The table below lists the density of states near the Fermi level, density and lattice parameter a of 8 crystals of space group P3m1 that contain nitrogen, calculated with LAK in VASP.

| crystal | DOS within 0.2 eV of the Fermi level (states/eV per atom) | density (g/cm³) | a (Å) |
|---|---|---|---|
| Al3PN2 | 0.020 | 2.88 | 3.34 |
| TaNb2CN2 | 0.400 | 9.94 | 3.01 |
| Ga2AsN | 0.102 | 5.42 | 3.65 |
| HfMo2CN2 | 0.499 | 10.28 | 3.11 |
| TaWN | 0.595 | 16.07 | 3.04 |
| Ga2SbN | 0.229 | 5.63 | 3.76 |
| AlWCN | 0.232 | 8.19 | 3.13 |
| TaNbN2 | 0.208 | 9.35 | 3.18 |

A higher density of states near the Fermi level mostly goes together with a higher density in this table. A counterexample is given by Ga2SbN and TaNbN2. Although Ga2SbN has the higher density of states near the Fermi level (0.229 states/eV per atom against 0.208 states/eV per atom), a lower density is obtained for it (5.63 g/cm³ against 9.35 g/cm³). Averaged over the 3 crystals that contain tantalum, the density comes to 11.79 g/cm³, while the other crystals give a mean of 6.48 g/cm³.